**Crystals that contain niobium: elastic constant C33 and volume per atom**

This brief collects calculated values of elastic constant C33 and volume per atom for 12 crystals that contain niobium. All calculations were done with MACE-MPA-0 in MACE.

| crystal | C33 (GPa) | volume per atom (Å³) |
|---|---|---|
| Ba2NbCoO6 (P4/mmm) | 109.46 | 13.92 |
| HfNbS4 (P-4m2) | 120.95 | 19.55 |
| NbAu (P4/nmm) | 137.89 | 18.27 |
| TiNb2 (CdI2 type) | 157.61 | 17.95 |
| NbAl2Ni (I-4m2) | 190.82 | 14.91 |
| NbCu5 (R-3c) | 218.99 | 13.28 |
| Nb2Ni (I4/mcm) | 265.92 | 16.00 |
| TiNbAl2Co8 (R3m) | 295.64 | 12.32 |
| TaNb3CN3 (R3m) | 381.27 | 11.13 |
| TaNb2W2 (I4/mmm) | 426.50 | 17.32 |
| Hf2NbCN2 (I4mm) | 497.76 | 11.67 |
| NbVC (P4/nmm) | 501.97 | 12.31 |

In most cases, a crystal whose volume per atom is larger has a lower elastic constant C33. Compare TaNb2W2 with NbCu5: the volume per atom is 17.32 Å³ for TaNb2W2 and 13.28 Å³ for NbCu5, so TaNb2W2 has the larger volume per atom. Its elastic constant C33, however, is higher, 426.50 GPa against 218.99 GPa. Of all entries, Ba2NbCoO6 shows the lowest elastic constant C33, 109.46 GPa, while NbVC shows the highest, 501.97 GPa.